Data on gap between filled and empty levels, outward shift of the neighbours and maximum shift of a host atom for point defects in crystals that contain sulfur

The table below holds the gap between filled and empty levels, outward shift of the neighbours and maximum shift of a host atom of 13 point defects in crystals that contain sulfur, obtained from PBE calculations performed in GPAW.

```
crystal    crystal structure                                      defect  gap between filled and empty levels (eV)  mean outward shift of neighbours (Å)  max. shift of a host atom (Å)
MgPb2SeS2               Immm                Mg vacancy, cell of 29 atoms                                      0.00                                  0.29                          0.324
LiHS                    Pcca   H vacancy (site 2 of 2), cell of 47 atoms                                      0.20                                  0.17                          0.168
CsRbGa2S4                 C2                Rb vacancy, cell of 31 atoms                                      0.00                                  0.14                          0.335
Rb2S            antifluorite                Rb vacancy, cell of 23 atoms                                      0.00                                  0.14                          0.224
WMoS4                      –   S-on-Mo antisite, sheet, cell of 36 atoms                                      0.41                                  0.07                          0.106
Cs2Na2TeS               P4mm                 S vacancy, cell of 23 atoms                                      0.74                                  0.07                          0.191
MnPS3                      –   P-on-Mn antisite, sheet, cell of 30 atoms                                      0.00                                 −0.08                          0.080
Y2Te2S                     –          Y vacancy, sheet, cell of 34 atoms                                      0.00                                 −0.09                          1.267
AlGa3S6                   Cm  Ga vacancy (site 3 of 3), cell of 29 atoms                                      0.06                                 −0.10                          0.994
Cd8Te6SeS               Pmm2  Te vacancy (site 3 of 3), cell of 31 atoms                                      0.97                                 −0.13                          0.883
SrCaTeS                  R3m          S-on-Te antisite, cell of 28 atoms                                      1.75                                 −0.17                          0.199
ZnHgS2                  P3m1         Zn-on-Hg antisite, cell of 36 atoms                                      0.53                                 −0.18                          0.222
ZnS              zinc blende                 S vacancy, cell of 31 atoms                                      2.22                                 −0.25                          0.470
```

Crystals with a larger outward shift of the neighbours tend to have a smaller gap between filled and empty levels. Compared with the P-on-Mn antisite in MnPS3, the H vacancy in LiHS has a larger outward shift of the neighbours, 0.17 Å against −0.08 Å, and nevertheless a larger gap between filled and empty levels, 0.20 eV against 0.00 eV.